This table gives calculated surface energy and band gap for 10 films that contain arsenic. All values come from PBE calculations that we run in VASP.

\begin{tabular}{lrrrr}
\hline
crystal & crystal structure & film & surface energy (J/m²) & band gap (eV) \\
\hline
AlAs(001) & rock salt & 13.3 Å & 0.392 & 0.0 \\
GaAuAsP(11-20) & R3m & 3.9 Å & 0.444 & 0.0 \\
CuAsS(001) & Pnma & 8.2 Å & 0.902 & 0.0 \\
Lu2Al2InAs(010) & Amm2 & 4.2 Å & 0.951 & 0.0 \\
Ga5As2P3(11-20) & R3m & 5.9 Å & 0.690 & 0.4 \\
AlGaSbAs(11-20) & R3m & 8.5 Å & 0.478 & 0.9 \\
Ga2In3As2P3(010) & Cm & 8.3 Å & 0.512 & 1.2 \\
SrZn2As2(11-20) & P-3m1 & 4.3 Å & 0.495 & 1.3 \\
LiMnAsO4(100) & I-4 & 7.5 Å & 0.512 & 1.6 \\
Al4InAs2P3(11-20) & R3m & 4.0 Å & 0.572 & 2.1 \\
\hline
\end{tabular}

The band gap does not follow the surface energy in any clear way here. At 0.951 J/m², the surface energy of Lu2Al2InAs(010) is the highest surface energy in the table. The lowest surface energy belongs to AlAs(001), with 0.392 J/m².